## Formation energy and density of states near the Fermi level across crystals of space group I4/mmm

The numbers below are calculated, not measured: formation energy and density of states near the Fermi level for 10 crystals of space group I4/mmm, obtained with PBE in Quantum ESPRESSO.

```
crystal	formation energy (eV/atom)	DOS within 0.2 eV of the Fermi level (states/eV per atom)
Pt2Ru3	0.02	1.15
Y2BiO2	-2.70	0.13
PtGe2	0.02	0.56
MgIn3	-0.04	0.44
Hg5Te4S	0.01	0.59
Hf2TiCN2	-1.51	0.28
CoCu2	0.13	0.82
Nb2WMo2	-0.09	0.54
In5Cu2	0.09	0.45
Al2Pd3	-0.82	0.33
```

In this set, Pt2Ru3 has the highest density of states near the Fermi level, 1.15 states/eV per atom, and Y2BiO2 the lowest, 0.13 states/eV per atom. There is a general tendency for the formation energy to be higher when the density of states near the Fermi level is higher, but it is a tendency, not a strict rule. Hg5Te4S and In5Cu2 go against the trend. The density of states near the Fermi level is higher for Hg5Te4S (0.59 states/eV per atom versus 0.45 states/eV per atom), but the formation energy of Hg5Te4S (0.01 eV/atom) is lower than that of In5Cu2 (0.09 eV/atom).